Calculated values of distance to the site's neighbours, density of states near the Fermi level and change in volume per atom are reported here for 8 point defects in crystals that contain tellurium. All calculations used rVV10 as implemented in the unnamed plane-wave code.

```
crystal     crystal structure                      defect  mean distance to neighbours (Å)  DOS within 0.4 eV of the Fermi level (states/eV per atom)  change in volume (%)
In3Te4                   R-3m  Bi-doped, cell of 28 atoms                           3.1705                                                      0.349                   1.2
V2Mo2Te7Se               P3m1                    16.7% Fe                           2.6645                                                      0.456                  −0.5
Ti2Te2C                I4/mmm   P-doped, cell of 25 atoms                           2.4854                                                      0.636                  −1.3
Pt5Te2Se8               P-3m1   P-doped, cell of 45 atoms                           2.4578                                                      0.339                  −0.6
ScGeSbTe4                 R3m  Mg-doped, cell of 28 atoms                           3.0481                                                      0.139                  −0.9
B2TeC                     R3m  Se-doped, cell of 28 atoms                           2.0055                                                      0.204                  −1.5
SiTe2               CdI2 type                    11.1% Au                           2.8207                                                      0.486                  −0.3
MgSiTe3                   R3m  Al-doped, cell of 35 atoms                           2.8399                                                      0.542                   0.2
```

Crystals with a larger change in volume per atom tend to have a larger distance to the site's neighbours as well. The tendency does not hold for V2Mo2Te7Se with 16.7% Fe compared with Mg-doped ScGeSbTe4. With change in volume per atom values of −0.5 % and −0.9 %, their distances to the site's neighbours are 2.6645 Å and 3.0481 Å, so the distance to the site's neighbours of V2Mo2Te7Se with 16.7% Fe is smaller. Of all entries, Bi-doped In3Te4 shows the largest distance to the site's neighbours (3.1705 Å) and Se-doped B2TeC the smallest (2.0055 Å).